## Crystals of space group P2_1/c, calculated density, band gap and mean nearest-neighbour distance

The table lists the density, band gap and mean nearest-neighbour distance of 15 crystals of space group P2_1/c, calculated with rev-vdW-DF2 in VASP 6.6.1.

| crystal | density (g/cm³) | band gap (eV) | mean nearest-neighbour distance (Å) |
|---|---|---|---|
| BiBr3 | 5.24 | 2.61 | 2.891 |
| InI3 | 4.80 | 1.84 | 2.744 |
| CrInBr3 | 4.78 | 0.29 | 2.661 |
| PtI2 | 7.78 | 0.92 | 2.625 |
| InBr3 | 4.32 | 2.17 | 2.528 |
| SnBr4 | 4.05 | 2.18 | 2.481 |
| AuBr3 | 5.98 | 0.57 | 2.462 |
| AsS | 3.65 | 1.31 | 2.276 |
| SiBr4 | 3.53 | 3.77 | 2.214 |
| Pb3O4 | 8.62 | 1.96 | 2.205 |
| Sb2O3 | 5.59 | 2.17 | 2.004 |
| Ge5O6 | 4.86 | 2.15 | 1.908 |
| Hg2MoO4 | 7.34 | 1.80 | 1.901 |
| TeH3CCl3 | 2.79 | 2.87 | 1.766 |
| Si5O6 | 3.46 | 0.00 | 1.759 |

- The density is highest for Pb3O4 (8.62 g/cm³) and lowest for TeH3CCl3 (2.79 g/cm³).
- Density and band gap appear unrelated in these data.
- The density of CrInBr3, 4.78 g/cm³, is close to that of Ge5O6, 4.86 g/cm³. Their band gaps, 0.29 eV and 2.15 eV, are not.